Ionisation energy, band gap and electron affinity across films that contain selenium

Values for ionisation energy, band gap and electron affinity of 7 films that contain selenium come from PBE+D3(BJ) calculations run in Quantum ESPRESSO 7.5. The structures were relaxed with PBE beforehand.

\begin{tabular}{lrrrrr}
\hline
crystal & crystal structure & film & ionisation energy (eV) & band gap (eV) & electron affinity (eV) \\
\hline
Bi2SeO2(101) & I4/mmm & 7.5 Å & 4.745 & 1.7 & 3.0 \\
Hg3TeSeS(11-20) & P3m1 & 8.9 Å & 5.275 & 0.7 & 4.6 \\
Mg3Te2Se(10-10) & – & 12 Å, Se at the surface & 5.824 & 2.4 & 3.5 \\
ZnSe(10-10) & – & 10 Å, Se at the surface & 5.703 & 1.6 & 4.1 \\
Zn3Se2O(10-10) & – & 10 Å, O at the surface & 5.483 & 0.9 & 4.6 \\
Zn2TeSe(11-20) & P3m1 & 4.2 Å & 5.788 & 2.7 & 3.1 \\
Zn3TeSe2(10-10) & – & 10 Å, Te at the surface & 4.926 & 1.1 & 3.8 \\
\hline
\end{tabular}

Crystals with a larger electron affinity mostly have a smaller band gap. An exception: Mg3Te2Se(10-10) has a larger electron affinity than Bi2SeO2(101) (3.5 eV, 3.0 eV), and still its band gap is larger (2.4 eV, 1.7 eV). At 2.7 eV, the band gap of Zn2TeSe(11-20) is the largest here. The band gap of Hg3TeSeS(11-20), 0.7 eV, is the smallest.